Band gaps results for crystals that contain silicon

The table below lists the band gaps of 8 crystals that contain silicon, calculated with PBE+D3 in CP2K. The geometries used were taken from prior relaxations with PBEsol. The mean atomic mass listed was obtained from the formula of each crystal. It was taken into account that PBE+D3 usually gives band gaps below the measured values.

| crystal | structure | band gap (eV) | mean atomic mass (u) |
|---|---|---|---|
| SiGeO4 | Pc | 4.55 | 27.45 |
| Si3GeO8 | R3m | 4.40 | 23.74 |
| SiS2 | I-42d | 3.06 | 30.74 |
| Zn2SiGeN4 | Pc | 2.77 | 35.94 |
| SnSiO4 | Pnc2 | 2.29 | 35.13 |
| Si4GeC5 | P3m1 | 1.46 | 24.50 |
| Au6Si2C | P-62m | 0.00 | 138.89 |
| SiGe2Sn | Fmm2 | 0.00 | 73.01 |

- A larger band gap mostly went together with a lower mean atomic mass.
- Against the tendency, SiS2 shows a larger band gap than Si4GeC5 (3.06 eV vs. 1.46 eV), while its mean atomic mass is higher (30.74 u vs. 24.50 u).
- A mean band gap of 3.75 eV was found for the 3 crystals that contain oxygen, compared with 1.46 eV for the remainder.